For this exercise I calculated the volume per atom and density of 11 crystals of 5 elements with r2SCAN, running GPAW, and collected the results in the table below. Only the mean atomic mass is not a calculated result here. The formula determines it.

| crystal | volume per atom (Å³) | mean atomic mass (u) | density (g/cm³) |
|---|---|---|---|
| ZrHf2TiC2N2 (P3m1) | 11.7 | 68.5 | 9.73 |
| CoNi4Pt2RuSi8 (Cm) | 13.0 | 63.1 | 8.04 |
| Sr2Pd4SbAs2P (P4mm) | 20.3 | 90.3 | 7.37 |
| GaAgHg2Se2S2 (Fmm2) | 25.6 | 100.1 | 6.50 |
| Bi2Sb2Te4SeS (Cm) | 33.2 | 128.3 | 6.41 |
| Zn3CdHg2Te3Se3 (P31m) | 28.8 | 110.8 | 6.40 |
| AlInCuAuTe4 (I-4) | 30.1 | 114.1 | 6.28 |
| BaSrZrSnO6 (F-43m) | 14.1 | 53.1 | 6.25 |
| AlGaIn2SbAs3 (Pm) | 27.1 | 84.1 | 5.16 |
| CaCdH2Cl2O2 (P3m1) | 15.5 | 32.2 | 3.46 |
| KSrGeO3F (P-6m2) | 19.1 | 38.0 | 3.31 |

I see a tendency for mean atomic mass and volume per atom to go up together, with some exceptions. There are exceptions, such as ZrHf2TiC2N2 and CaCdH2Cl2O2: ZrHf2TiC2N2 has the higher mean atomic mass (68.5 u against 32.2 u), yet its volume per atom is smaller (11.7 Å³ against 15.5 Å³). CoNi4Pt2RuSi8 and KSrGeO3F do not follow the tendency either: CoNi4Pt2RuSi8 has the higher mean atomic mass (63.1 u against 38.0 u), yet its volume per atom is smaller (13.0 Å³ against 19.1 Å³). Of all entries, Bi2Sb2Te4SeS has the largest volume per atom, at 33.2 Å³, and ZrHf2TiC2N2 the smallest, at 11.7 Å³. I split the table into the 3 crystals that contain tellurium and the remaining ones. Their mean volumes per atom are 30.7 Å³ and 18.3 Å³.